### A table of maximum shift of a host atom and defect formation energy for carbon interstitials

The table below lists the maximum shift of a host atom and defect formation energy of 14 carbon interstitials. All values were calculated with PET-OMat-S using UPET 0.3.1.

```
crystal,crystal structure,defect,max. shift of a host atom (Å),defect formation energy (eV)
Ta2NbC3,I4/mmm,"C interstitial, cell of 31 atoms",0.34,5.293
La2C3,I-43d,"C interstitial, cell of 41 atoms",0.34,3.412
FeGe,P6/mmm,"C interstitial, cell of 37 atoms",1.07,2.985
CoNi3Si8,Pmmm,"C interstitial, cell of 25 atoms",0.60,3.567
ZrTiSiGe,Pm,"C interstitial, cell of 33 atoms",0.15,1.767
LaSe,rock salt,"C interstitial, cell of 33 atoms",0.35,2.065
Ir,fcc,"C interstitial, cell of 28 atoms",0.11,2.261
TiAl6W,C2/m,"C interstitial, cell of 25 atoms",0.16,1.415
RhB,NiAs type,"C interstitial, cell of 33 atoms",0.32,3.970
Cr4AlCuSe8,F-43m,"C interstitial, cell of 29 atoms",0.76,3.799
BaPtSi3,I4mm,"C interstitial, cell of 26 atoms",0.45,1.277
HfNi5,F-43m,"C interstitial, cell of 25 atoms",0.43,1.095
Nb3Sb,P4_2/mmc,"C interstitial, −2.4% biaxial strain in the (001) plane, cell of 33 atoms",0.36,2.380
Ru,hcp,"C interstitial, cell of 37 atoms",0.10,1.760
```

The maximum shift of a host atom and the defect formation energy seem to vary independently of each other in this table. Among the crystals in the table, the C interstitial in Ta2NbC3 has the highest defect formation energy (5.293 eV), and the C interstitial in HfNi5 has the lowest defect formation energy (1.095 eV).